Table of bulk modulus, longitudinal speed of sound, formation energy and volume per atom, crystals of two elements

The table below lists bulk modulus, longitudinal speed of sound, formation energy and volume per atom for 6 crystals of two elements, calculated with PBEsol in VASP.

```
crystal           bulk modulus (GPa)  longitudinal speed of sound (km/s)  formation energy (eV/atom)  volume per atom (Å³)
NbMo (P2_1/m)                    232                                5.97                      -0.089                16.279
TiBr2 (fluorite)                  55                                4.22                      -0.955                23.075
MoP (Pnma)                       222                                7.23                      -0.669                14.174
TaFe3 (Fm-3m)                    241                                5.58                      -0.126                12.300
Os7Re (P-6m2)                    440                                6.01                      -0.049                13.974
AlW3 (Pm-3n)                     271                                5.48                      -0.071                15.232
```

There is a positive tendency between formation energy and bulk modulus. Where the formation energy is higher, the bulk modulus is mostly higher too. NbMo goes against this: its formation energy is higher than that of TaFe3 (-0.089 eV/atom against -0.126 eV/atom), yet its bulk modulus is lower (232 GPa against 241 GPa). The bulk modulus of Os7Re is the highest in the set (440 GPa), and that of TiBr2 is the lowest (55 GPa).